Change in volume per atom and distance to the site's neighbours of point defects in crystals that contain tungsten

The table lists change in volume per atom and distance to the site's neighbours for 19 point defects in crystals that contain tungsten, calculated with MACE-MPA-0 in MACE.

```
crystal     crystal structure                      defect  change in volume (%)  mean distance to neighbours (Å)
Rh3W                 P6_3/mmc  Co-doped, cell of 24 atoms                -0.858                             2.69
HfTi2WO8                 Cmm2  Bi-doped, cell of 24 atoms                 7.385                             2.31
WMoC2                    Pmm2                     12.5% B                 1.110                             2.21
TiWCN                    P3m1                    11.1% Zr                 1.569                             2.26
W3Mo2                    Fmmm                    4.76% Nb                 0.388                             2.76
TaWN2                    Pmm2                     8.33% C                 0.401                             2.19
W3MoSi4Ge4               I4mm                    12.5% In                 2.339                             2.77
Ir3WO8                   Cmmm  As-doped, cell of 24 atoms                 5.224                             2.23
WMo                 CsCl type                    6.25% Pb                 1.475                             2.84
W2MoSi5Ge                  Cm  In-doped, cell of 36 atoms                 0.945                             2.72
ReW2O9                   Cmmm  Cl-doped, cell of 24 atoms                 3.115                             2.50
BaWO4                  I4_1/a   S-doped, cell of 24 atoms                 4.875                             2.23
WSiGe2O8                 Immm                     6.25% N                 0.286                             1.90
WMoSi2Ge2                Amm2  Zr-doped, cell of 36 atoms                 1.392                             2.74
CrWSi2Ge2                Amm2  As-doped, cell of 36 atoms                 0.921                             2.70
WMo2C3                  P-6m2                      25% Nb                 2.281                             2.28
Ti3WC4                   R-3m                     6.25% B                 0.728                             2.22
WSi2                   P6_222  Bi-doped, cell of 27 atoms                 3.065                             2.75
Al10WMo                  P312  Pb-doped, cell of 36 atoms                 1.742                             2.86
```

No clear relation between distance to the site's neighbours and change in volume per atom shows in this table. The largest change in volume per atom belongs to Bi-doped HfTi2WO8 (7.385 %), the smallest change in volume per atom to Co-doped Rh3W (-0.858 %).